# Density of states near the Fermi level, volume per atom, shear modulus and formation energy across crystals that contain tellurium

So what we're looking at is density of states near the Fermi level, volume per atom, shear modulus and formation energy for 6 crystals that contain tellurium, all calculated with LDA in CP2K 2026.2.

| crystal | structure | DOS within 0.2 eV of the Fermi level (states/eV per atom) | volume per atom (Å³) | shear modulus (GPa) | formation energy (eV/atom) |
|---|---|---|---|---|---|
| ScTe | rock salt | 0.692 | 23.828 | 35.8 | −1.2484 |
| B2TeC | P3m1 | 0.164 | 12.168 | 46.6 | 0.8546 |
| InBiSb2Te6 | R3m | 0.077 | 31.305 | 15.6 | −0.1798 |
| SnSb2Te2Se2 | R-3m | 0.258 | 27.375 | 23.0 | −0.1213 |
| ZrTe2 | CdI2 type | 0.316 | 28.531 | 24.0 | −0.9470 |
| NiSbTe4 | P2/m | 0.592 | 25.972 | 18.6 | −0.0529 |

- Among these crystals, B2TeC has the highest shear modulus, 46.6 GPa, while InBiSb2Te6 has the lowest, 15.6 GPa.
- There's a tendency here in the other direction. Where the shear modulus is higher, the volume per atom is usually smaller.
- If you compare ZrTe2 with NiSbTe4, it goes against the trend. ZrTe2 has the higher shear modulus (24.0 GPa against 18.6 GPa), and still its volume per atom (28.531 Å³) is larger than that of NiSbTe4 (25.972 Å³).
- The 3 crystals that contain antimony have a mean shear modulus of 19.1 GPa, and the rest have one of 35.5 GPa.